The table below lists the density of states near the Fermi level, surface energy and work function of 9 films that contain nitrogen. All values were calculated with r2SCAN in the unnamed plane-wave code.

```
crystal           crystal structure    film  DOS within 0.2 eV of the Fermi level (states/eV per atom)  surface energy (J/m²)  work function (eV)
ZrTiN2(11-20)                  R-3m   4.7 Å                                                      0.492                   2.90                2.92
VMoN2(11-20)               P6_3/mmc   6.9 Å                                                      0.588                   2.77                3.94
ScCu2N2Cl(11-20)              P-6m2   4.8 Å                                                      0.747                   0.70                4.73
Nb2CN(11-20)                   R-3m   6.3 Å                                                      0.531                   2.85                3.68
RuWN(100)                    P4/nmm   4.2 Å                                                      0.627                   2.27                4.67
Ti2CN(010)                     C2/m   4.5 Å                                                      0.362                   3.60                3.74
TaMoN(110)                   P4/nmm   4.3 Å                                                      0.490                   2.43                3.78
Ta6C2N(11-20)                  P312  10.8 Å                                                      0.505                   3.68                3.65
ZrTi7N4(010)                   Amm2   7.0 Å                                                      0.729                   2.42                3.59
```

The highest density of states near the Fermi level in this set belongs to ScCu2N2Cl(11-20) (0.747 states/eV per atom) and the lowest to Ti2CN(010) (0.362 states/eV per atom). In most pairs of crystals, the one with the higher surface energy has the lower density of states near the Fermi level. The surface energy of Nb2CN(11-20) is higher than that of TaMoN(110), 2.85 J/m² compared with 2.43 J/m², and still its density of states near the Fermi level is higher: 0.531 states/eV per atom for Nb2CN(11-20), 0.490 states/eV per atom for TaMoN(110).